## Point defects in crystals that contain gallium: gap between filled and empty levels, outward shift of the neighbours, defect formation energy and maximum shift of a host atom

The gap between filled and empty levels, outward shift of the neighbours, defect formation energy and maximum shift of a host atom of 13 point defects in crystals that contain gallium follow. They were calculated with VASP, using PBEsol.

| crystal | crystal structure | defect | gap between filled and empty levels (eV) | mean outward shift of neighbours (Å) | defect formation energy (eV) | max. shift of a host atom (Å) |
|---|---|---|---|---|---|---|
| Ga4In2As3P3 | Cm | As-on-In antisite (next to 4 As), cell of 24 atoms | 0.000 | −0.01 | 1.4 | 0.1 |
| Ga2InSb2As | P3m1 | As-on-Ga antisite (next to 4 Sb), cell of 24 atoms | 0.000 | 0.10 | 1.4 | 0.1 |
| GaSb | zinc blende | Ga-on-Sb antisite, cell of 32 atoms | 0.000 | −0.19 | 1.3 | 0.2 |
| Ga2B3N5 | Cm | N vacancy (site 5 of 5), cell of 29 atoms | 0.000 | 0.20 | 4.8 | 0.6 |
| GaInAs2 | P3m1 | As vacancy (site 6 of 6), cell of 35 atoms | 0.000 | −0.34 | 2.6 | 1.1 |
| GaIn2N3 | Imm2 | Ga vacancy, cell of 29 atoms | 0.086 | 0.30 | 7.5 | 0.4 |
| Al2Ga2InN5 | Cm | Ga vacancy (site 2 of 2), cell of 29 atoms | 0.203 | 0.21 | 7.5 | 0.2 |
| YScGaInN4 | P2/m | In-on-Sc antisite, cell of 32 atoms | 0.270 | 0.05 | 4.2 | 0.1 |
| Y3Sc2GaN6 | P3m1 | Ga-on-Sc antisite (site 1 of 2), cell of 36 atoms | 0.384 | −0.05 | 4.3 | 0.1 |
| Al2GaIn2N5 | R3m | In-on-Al antisite (site 1 of 2), cell of 30 atoms | 0.623 | 0.20 | 2.7 | 0.2 |
| AlGaIn2N4 | Pc | In-on-Ga antisite, cell of 32 atoms | 0.778 | 0.15 | 1.6 | 0.2 |
| Al3GaAs2P2 | Cm | P-on-As antisite (next to 2 Al and 2 Ga), cell of 32 atoms | 1.357 | −0.07 | −0.2 | 0.1 |
| AlGaO3 | Cm | Al-on-Ga antisite (6-fold site), cell of 30 atoms | 3.249 | −0.06 | −3.0 | 0.1 |

There is a positive tendency. Where the defect formation energy is higher, the outward shift of the neighbours is mostly larger too. An exception: the Ga-on-Sc antisite in Y3Sc2GaN6 has a higher defect formation energy than the In-on-Ga antisite in AlGaIn2N4 (4.3 eV against 1.6 eV). Its outward shift of the neighbours is smaller all the same (−0.05 Å against 0.15 Å). The As vacancy in GaInAs2 is also an exception. Its defect formation energy is higher than that of the Al-on-Ga antisite in AlGaO3, 2.6 eV against −3.0 eV. Yet its outward shift of the neighbours is smaller: −0.34 Å against −0.06 Å. Each defect is neutral. Its energy assumes atoms are exchanged with the pure elements.